**Computed formation energy, density and volume per atom for a set of crystals that contain tantalum**

For 11 crystals that contain tantalum, the formation energy, density and volume per atom were computed with PW91. The program used was SIESTA 5.4.2. The table summarises the results. Only the mean atomic mass is not a calculated quantity here, as it follows from the formula.

```
crystal,structure,formation energy (eV/atom),density (g/cm³),volume per atom (Å³),mean atomic mass (u)
Ba2ScTaO6,P4/mmm,-3.4439,6.944,14.3,60
TaC,rock salt,-0.7084,14.200,11.3,96
HfTaV4,R-3m,-0.0280,9.882,15.8,94
TiTaN2,P-6,-1.6213,9.642,11.1,64
TaPO5,P4/nmm,-2.6133,5.702,12.1,42
TaRu,R-3m,-0.0212,14.314,16.4,141
KTaO3,Cmcm,-2.5964,4.377,20.3,54
TaAgO3,R-3c,-2.1748,9.040,12.4,67
TaVN2,Imm2,-1.4027,10.871,9.9,65
KTaO3,cubic perovskite,-2.8841,6.864,13.0,54
TaVN2,P-6,-1.3330,10.300,10.5,65
```

In most cases, a crystal whose mean atomic mass is higher also has a density that is higher. Not every crystal fits this picture. For HfTaV4 the mean atomic mass is 94 u, which is higher than the 65 u of TaVN2 (Imm2), but for TaVN2 (Imm2) the density is 10.871 g/cm³, and that of HfTaV4, 9.882 g/cm³, is lower. At first sight one might expect HfTaV4, with its heavier atoms, to be the denser crystal. It is not, because each atom occupies more space: 15.8 Å³ for HfTaV4 against 9.9 Å³ for TaVN2 (Imm2). Since density is mean atomic mass over volume per atom, this difference in volume decides the comparison. Of the crystals in the table, 5 contain oxygen. Their mean density is 6.585 g/cm³, whereas the remaining crystals have a mean of 11.535 g/cm³.